## Values of density of states near the Fermi level, net spin moment per atom and work function in films with (110) faces

The table below lists the density of states near the Fermi level, net spin moment per atom and work function of 10 films with (110) faces, all calculated with LDA in CP2K. We used structures that had previously been relaxed with PBEsol.

```
crystal        crystal structure   film  DOS within 0.2 eV of the Fermi level (states/eV per atom)  net moment per atom (μB)  work function (eV)
MnNi2Ge(110)             Heusler  8.1 Å                                                        0.6                      1.06               4.470
CoCu3(110)                P4/mmm  3.5 Å                                                        0.7                      0.47               5.028
MnAlCdCu(110)               P4mm  6.0 Å                                                        0.7                      0.85               4.544
TiCo2Sn(110)             Heusler  6.4 Å                                                        0.7                      0.00               4.571
MnNi2Sb(110)             Heusler  4.2 Å                                                        0.7                      1.22               4.380
Mn2CdSi(110)              P4/mmm  3.9 Å                                                        0.8                      1.65               4.437
MnGa(110)                 P4/mmm  7.6 Å                                                        0.8                      1.45               4.727
Mn2ZnAl(110)              P4/mmm  7.7 Å                                                        0.9                      1.45               4.471
GaFe3(110)                 Fm-3m  4.0 Å                                                        1.0                      1.91               4.670
MnZn(110)              CsCl type  4.2 Å                                                        1.4                      1.72               4.559
```

The density of states near the Fermi level ranges from 0.6 states/eV per atom for MnNi2Ge(110) to 1.4 states/eV per atom for MnZn(110). Broadly, where the net spin moment per atom is larger, the density of states near the Fermi level is higher too. One departure concerns MnNi2Ge(110) and TiCo2Sn(110). With 1.06 μB, MnNi2Ge(110) has a larger net spin moment per atom than TiCo2Sn(110) with 0.00 μB, but its density of states near the Fermi level is lower: 0.6 states/eV per atom compared with 0.7 states/eV per atom.